The table lists the elastic constant C44, elastic constant C13 and shear modulus of 12 crystals of space group R3m that contain arsenic, calculated with SevenNet-0 in SevenNet.

\begin{tabular}{lrrr}
\hline
crystal & C44 (GPa) & C13 (GPa) & shear modulus (GPa) \\
\hline
Al7As6P & 32 & 42.88 & 35.6 \\
LaErAsP & 45 & 56.07 & 35.1 \\
Al5SbAs2P2 & 27 & 43.85 & 31.4 \\
Ga5SbAs2P2 & 21 & 37.45 & 24.8 \\
AlGa2In2As5 & 18 & 32.49 & 21.3 \\
Al2In2SbAs3 & 19 & 35.81 & 20.0 \\
Al4Sb3As & 18 & 36.89 & 19.9 \\
In7As6P & 16 & 28.86 & 17.4 \\
MnInAsSe & 14 & 31.47 & 15.8 \\
In5SbAs2P2 & 13 & 29.64 & 15.7 \\
In4Sb2AsP & 11 & 29.88 & 12.4 \\
CaInAsSe & 5 & 26.60 & 8.4 \\
\hline
\end{tabular}

Of all entries, LaErAsP has the highest elastic constant C13, at 56.07 GPa, and CaInAsSe the lowest, at 26.60 GPa. On the whole, sorting by elastic constant C13 also sorts by elastic constant C44, with some departures. Compare In4Sb2AsP with In7As6P: elastic constant C13 29.88 GPa against 28.86 GPa, elastic constant C44 11 GPa against 16 GPa. The elastic constant C13 of In4Sb2AsP is higher, yet its elastic constant C44 is lower.